For 11 point defects in crystals that contain sulfur, we calculated the density of states near the Fermi level and distance to the site's neighbours with PBE+D3(BJ), using VASP. The results are collected in the table that follows.

```json
[
  {"crystal": "ZrHfNbS6", "crystal structure": "Cm", "defect": "5.56% P", "DOS within 0.4 eV of the Fermi level (states/eV per atom)": 0.26, "mean distance to neighbours (Å)": 2.52},
  {"crystal": "NbMoS4", "crystal structure": "P-6m2", "defect": "Al-doped, cell of 24 atoms", "DOS within 0.4 eV of the Fermi level (states/eV per atom)": 0.26, "mean distance to neighbours (Å)": 2.44},
  {"crystal": "Zr2Hf3Te5S5", "crystal structure": "P3m1", "defect": "6.67% I", "DOS within 0.4 eV of the Fermi level (states/eV per atom)": 0.28, "mean distance to neighbours (Å)": 2.96},
  {"crystal": "Hf4Te3Se3S2", "crystal structure": "P3m1", "defect": "Bi-doped, cell of 36 atoms", "DOS within 0.4 eV of the Fermi level (states/eV per atom)": 0.29, "mean distance to neighbours (Å)": 2.93},
  {"crystal": "TaMoS4", "crystal structure": "P-6m2", "defect": "V-doped, cell of 24 atoms", "DOS within 0.4 eV of the Fermi level (states/eV per atom)": 0.31, "mean distance to neighbours (Å)": 2.38},
  {"crystal": "NbWSe2S2", "crystal structure": "P3m1", "defect": "25% Sb", "DOS within 0.4 eV of the Fermi level (states/eV per atom)": 0.34, "mean distance to neighbours (Å)": 3.00},
  {"crystal": "NbWS4", "crystal structure": "P-6m2", "defect": "Ta-doped, cell of 24 atoms", "DOS within 0.4 eV of the Fermi level (states/eV per atom)": 0.35, "mean distance to neighbours (Å)": 2.45},
  {"crystal": "ZnCu5Te2S4", "crystal structure": "P3m1", "defect": "8.33% P", "DOS within 0.4 eV of the Fermi level (states/eV per atom)": 0.42, "mean distance to neighbours (Å)": 2.21},
  {"crystal": "MoTeS", "crystal structure": "Pm", "defect": "12.5% Bi", "DOS within 0.4 eV of the Fermi level (states/eV per atom)": 0.42, "mean distance to neighbours (Å)": 2.86},
  {"crystal": "ReMo3S8", "crystal structure": "Pmm2", "defect": "12.5% Cl", "DOS within 0.4 eV of the Fermi level (states/eV per atom)": 0.44, "mean distance to neighbours (Å)": 2.54},
  {"crystal": "TaS2", "crystal structure": "R-3m", "defect": "As-doped, cell of 24 atoms", "DOS within 0.4 eV of the Fermi level (states/eV per atom)": 0.44, "mean distance to neighbours (Å)": 2.60}
]
```

In this table, the distance to the site's neighbours and the density of states near the Fermi level show no clear relation to each other. If we separate the 3 crystals that contain hafnium from the rest, the mean density of states near the Fermi level comes to 0.28 states/eV per atom for that group and 0.37 states/eV per atom for the others.